Calculated density of states near the Fermi level and formation energy of crystals that contain silver

Below are the density of states near the Fermi level and formation energy of 8 crystals that contain silver, as calculated using PBEsol in VASP 6.6.1.

| crystal | structure | DOS within 0.2 eV of the Fermi level (states/eV per atom) | formation energy (eV/atom) |
|---|---|---|---|
| LuAgTe2 | I4/mcm | 0.40 | −0.5451 |
| Cu2AgPt | P2 | 0.38 | −0.0034 |
| CoAgSi2 | Pmc2_1 | 0.37 | −0.1963 |
| AgAuSb | P4/nmm | 0.33 | 0.0120 |
| MgAg3 | Cu3Au type | 0.28 | −0.1734 |
| InAg4 | P-6m2 | 0.25 | 0.0347 |
| Ag3Sb | Pmmn | 0.23 | 0.0147 |
| Ag3P | P6_3/mmc | 0.19 | 0.1434 |

A higher density of states near the Fermi level tends to go with a lower formation energy, although not in every case. Compare Cu2AgPt with CoAgSi2: density of states near the Fermi level 0.38 states/eV per atom against 0.37 states/eV per atom, formation energy −0.0034 eV/atom against −0.1963 eV/atom. Here the higher density of states near the Fermi level comes with a higher formation energy, contrary to the tendency. The density of states near the Fermi level ranges from 0.19 states/eV per atom for Ag3P to 0.40 states/eV per atom for LuAgTe2.